### A look at maximum shift of a host atom, defect formation energy and outward shift of the neighbours in platinum vacancies

Collected below are 16 platinum vacancies and their maximum shift of a host atom, defect formation energy and outward shift of the neighbours, each value the result of a PBEsol calculation in VASP.

| crystal | crystal structure | defect | max. shift of a host atom (Å) | defect formation energy (eV) | mean outward shift of neighbours (Å) |
|---|---|---|---|---|---|
| TiPt3 | Cmmm | Pt vacancy (site 2 of 2), −0.5% biaxial strain in the (110) plane, cell of 31 atoms | 0.081 | 2.1 | −0.1 |
| PdPt3Si3Ge | Pm | Pt vacancy (next to 1 Ge, 2 Pd, 2 Pt and 5 Si), cell of 31 atoms | 0.215 | 2.2 | −0.1 |
| Ti2Pt2SiGe | R3m | Pt vacancy (next to 3 Ge, 1 Si and 4 Ti), cell of 23 atoms | 0.237 | 3.2 | −0.1 |
| Ni3Pt3Sb2 | P-4m2 | Pt vacancy (next to 6 Ni, 2 Pt and 4 Sb), cell of 31 atoms | 0.513 | 0.4 | −0.1 |
| Al3Pt2 | P-3m1 | Pt vacancy, cell of 29 atoms | 0.091 | 0.7 | 0.0 |
| BaPtAs | P2_13 | Pt vacancy, cell of 23 atoms | 0.070 | 1.4 | 0.0 |
| Fe6CoPt | P4/mmm | Pt vacancy, cell of 31 atoms | 0.148 | 2.3 | −0.1 |
| Ga3Pt5 | Cmmm | Pt vacancy (next to 6 Ga and 7 Pt), cell of 31 atoms | 0.171 | 0.1 | −0.1 |
| Cu3Pt | Cu3Au type | Pt vacancy, cell of 31 atoms | 0.045 | 1.5 | 0.0 |
| AlPt3 | P4/mbm | Pt vacancy (site 2 of 3), cell of 31 atoms | 0.058 | 2.0 | 0.0 |
| NiPtTe2 | R3m | Pt vacancy, cell of 27 atoms | 0.702 | 1.1 | −0.5 |
| Al2Pt | antifluorite | Pt vacancy, cell of 47 atoms | 0.038 | 0.9 | 0.0 |
| PtMo3 | Pm-3n | Pt vacancy, cell of 31 atoms | 0.067 | 3.6 | −0.1 |
| ZnPt3 | Cu3Au type | Pt vacancy, cell of 31 atoms | 0.080 | 1.7 | −0.1 |
| Al2CuPt | P4/mmm | Pt vacancy, cell of 31 atoms | 0.199 | 2.0 | 0.0 |
| Pt2Si3 | P6_3/mmc | Pt vacancy, cell of 29 atoms | 0.599 | 1.1 | −0.1 |

By and large, the larger the outward shift of the neighbours, the smaller the maximum shift of a host atom. The Pt vacancy in Al2CuPt and the Pt vacancy in PtMo3 go against this tendency. The Pt vacancy in Al2CuPt has the larger outward shift of the neighbours (0.0 Å against −0.1 Å), yet its maximum shift of a host atom is larger than that of the Pt vacancy in PtMo3: 0.199 Å compared with 0.067 Å. The Pt vacancy in NiPtTe2 tops the list for maximum shift of a host atom with 0.702 Å, while the Pt vacancy in Al2Pt comes last with 0.038 Å. Only neutral defects are considered, and the energies count atoms as exchanged with the pure elements.